What follows is a table of 17 crystals of space group R3m together with their elastic constant C44, formation energy, transverse speed of sound and shear modulus. The values are not measured but calculated, using SevenNet-0 as implemented in SevenNet.

| crystal | C44 (GPa) | formation energy (eV/atom) | transverse speed of sound (km/s) | shear modulus (GPa) |
|---|---|---|---|---|
| In7Au4Sb | 5.1 | -0.22 | 0.800 | 6 |
| MgZnCd3Te5 | 9.8 | -0.56 | 1.474 | 11 |
| AlInBiSb | 9.8 | -0.03 | 1.441 | 12 |
| Hf2PC | 11.0 | -0.56 | 1.631 | 23 |
| MnInAsSe | 13.7 | -0.26 | 1.813 | 16 |
| GaIn6As7 | 15.8 | -0.24 | 1.831 | 18 |
| Sr2ClF3 | 16.0 | -3.55 | 2.349 | 20 |
| SrEuNF | 27.0 | -1.95 | 2.274 | 32 |
| MgZrNi2Sb2 | 34.4 | -0.59 | 2.149 | 32 |
| Si8Ge5C | 36.0 | 0.16 | 3.044 | 33 |
| Co3Ni3Pd | 50.6 | 0.08 | 2.578 | 62 |
| Hf2Nb2CrN5 | 52.4 | -1.17 | 2.178 | 48 |
| Si6GeSnC6 | 52.8 | 0.10 | 4.028 | 66 |
| CaHfO2F2 | 69.9 | -3.58 | 2.982 | 57 |
| TiTaSiC | 83.5 | -0.77 | 2.916 | 71 |
| TaNbSiC | 85.0 | -0.59 | 2.652 | 64 |
| YAlO3 | 103.9 | -3.23 | 3.905 | 68 |

The elastic constant C44 broadly follows the transverse speed of sound, so that crystals whose transverse speed of sound is higher tend to have an elastic constant C44 that is higher too. The tendency does not hold everywhere. Compared with TaNbSiC, Si8Ge5C has the higher transverse speed of sound (3.044 km/s against 2.652 km/s) but an elastic constant C44 that is lower, 36.0 GPa against 85.0 GPa.

Sr2ClF3 and MgZrNi2Sb2 form another such case. The transverse speed of sound of Sr2ClF3 (2.349 km/s) is higher than that of MgZrNi2Sb2 (2.149 km/s), and still the elastic constant C44 of Sr2ClF3 is lower, at 16.0 GPa compared with 34.4 GPa. Averaged over the 4 crystals that contain indium, the transverse speed of sound comes to 1.471 km/s, compared with 2.628 km/s for the remainder.